**Crystals that contain sulfur and their band gap and maximum zone-centre phonon frequency without LO shift**

For 6 crystals that contain sulfur, the band gap and maximum zone-centre phonon frequency without LO shift were calculated with PBE, using GPAW. The results are given in the following table. The mean atomic mass required no calculation of the crystal and was obtained from the formula alone.

```
crystal            band gap (eV)  mean atomic mass (u)  max. phonon at Γ, no LO shift (cm⁻¹)
PdPtS2 (P2/m)                0.0                    91                                 429.5
Cd2Hg2TeS3 (P3m1)            0.0                   106                                 268.0
Hf3As2S3 (P-62m)             0.0                    98                                 375.7
ZrSn3S8 (R-3m)               0.7                    59                                 317.6
TeS2 (P4_32_12)              1.0                    64                                 328.8
PtS2 (Fd-3m)                 1.3                    86                                 340.6
```

On the whole, the mean atomic mass decreased as the band gap increased, so that crystals with a larger band gap mostly had a lower mean atomic mass. A comparison of PtS2 and ZrSn3S8 gave a contrary result: PtS2 had a larger band gap (1.3 eV, against 0.7 eV for ZrSn3S8), but its mean atomic mass was higher (86 u, against 59 u).